Calculated densities of states near the Fermi level of crystals of space group P3m1

We consider 15 crystals of space group P3m1. Their densities of states near the Fermi level, given in the table, are results of PW91 calculations carried out in FLEUR. The crystal structures used here had previously been relaxed with PBE. The mean atomic mass is given for reference. It is determined by the formula rather than by the calculations.

```
crystal    DOS within 0.2 eV of the Fermi level (states/eV per atom)  mean atomic mass (u)
FeNi2Rh                                                        1.545                    69
Co3Ir2Ru                                                       1.069                   110
CoCuAu                                                         0.869                   106
Ti2NbMoN4                                                      0.649                    43
NaNbO2                                                         0.515                    37
TaC                                                            0.477                    96
InAgSO                                                         0.422                    68
HfTiCN                                                         0.393                    63
CoNiRuSi6                                                      0.374                    43
NbW2CN2                                                        0.338                    83
ZrHfCN                                                         0.317                    74
In3NiAg                                                        0.287                   102
Ge2Pb3C                                                        0.280                   130
HfTaNbC3                                                       0.279                    81
Ge3Sn                                                          0.088                    84
```

The density of states near the Fermi level ranges from 0.088 states/eV per atom for Ge3Sn to 1.545 states/eV per atom for FeNi2Rh. No clear tendency links the density of states near the Fermi level with the mean atomic mass in this set of crystals. With densities of states near the Fermi level of 0.280 states/eV per atom and 0.279 states/eV per atom, Ge2Pb3C and HfTaNbC3 are almost alike in this respect, yet the mean atomic mass is 130 u for the one and 81 u for the other.